Using VASP 6.6.1 with PBEsol, I calculated the elastic constant C13, Debye temperature, effective hole mass and shear modulus of 8 crystals that contain gallium, as listed below.

| crystal | structure | C13 (GPa) | elastic Debye temperature (K) | hole mass (mₑ) | shear modulus (GPa) |
|---|---|---|---|---|---|
| GaInN2 | I-42d | 131.1 | 472.9 | 0.165 | 75 |
| GaAlP2 | I-42d | 63.4 | 471.9 | 0.276 | 49 |
| AlGa3S6 | R3 | 55.2 | 388.5 | 0.570 | 37 |
| Mg2GaCuSe4 | I-42m | 48.8 | 248.7 | 0.426 | 20 |
| AlGaTlP3 | P3m1 | 39.8 | 334.6 | 0.148 | 39 |
| NaGaS2 | I-42d | 31.7 | 232.7 | 0.618 | 11 |
| GaAs | wurtzite | 29.0 | 331.6 | 0.079 | 43 |
| KGaS2 | I-42d | 23.4 | 222.7 | 0.735 | 11 |

- Of all the crystals in the table, KGaS2 came out with the largest effective hole mass, 0.735 mₑ, while GaAs came out with the smallest effective hole mass, 0.079 mₑ.
- The effective hole mass and the shear modulus tended to move in opposite directions: where the effective hole mass was larger, the shear modulus was mostly lower.
- This did not hold for GaInN2 compared with GaAs. With a larger effective hole mass of 0.165 mₑ against 0.079 mₑ, GaInN2 still had a higher shear modulus, 75 GPa against 43 GPa.
- I found a further exception in GaAlP2 compared with AlGaTlP3. The effective hole mass of GaAlP2 was larger (0.276 mₑ vs. 0.148 mₑ), but the shear modulus of GaAlP2 was higher (49 GPa vs. 39 GPa).